The table lists the distance to the site's neighbours, maximum gap near the Fermi level and change in volume per atom of 14 point defects in crystals that contain oxygen, calculated with HISS in the unnamed code.

```
crystal,crystal structure,defect,mean distance to neighbours (Å),max. gap near the Fermi level (eV),change in volume (%)
SiO2,rutile,25% Se,1.9519,3.69,11.5
Bi2SeO2,I4/mmm,"C-doped, cell of 25 atoms",3.6215,1.65,7.1
GeO2,Pbcn,"Se-doped, cell of 24 atoms",1.9804,4.22,3.7
SrSnO3,Imma,4.17% S,2.3478,4.03,3.2
SrO2,Cmcm,12.5% Ba,2.6341,5.31,2.7
Y2Si2O7,P2_1/m,"Sb-doped, cell of 44 atoms",1.9320,2.90,1.6
NbAlO4,C2/m,16.7% Ga,1.9618,6.04,0.9
LiNbO3,R3c,25% Si,1.7918,3.31,0.6
Ba2LaRuO6,P-1,"N-doped, cell of 40 atoms",1.6154,2.70,0.5
PbO2,Pa-3,"N-doped, cell of 48 atoms",2.1922,0.62,0.4
TiO2,I4_1/amd,10% Pd,1.9544,4.19,0.2
MgWO4,P2/c,25% Cu,2.0911,4.25,0.0
LiNbO2,P6_3/mmc,"V-doped, cell of 32 atoms",2.0737,2.08,-1.7
In2CdO4,spinel,12.5% Ga,2.0231,3.60,-2.4
```

At the extremes of maximum gap near the Fermi level lie NbAlO4 with 16.7% Ga, with 6.04 eV, and N-doped PbO2, with 0.62 eV. Across these crystals, the maximum gap near the Fermi level does not follow the change in volume per atom in any evident way.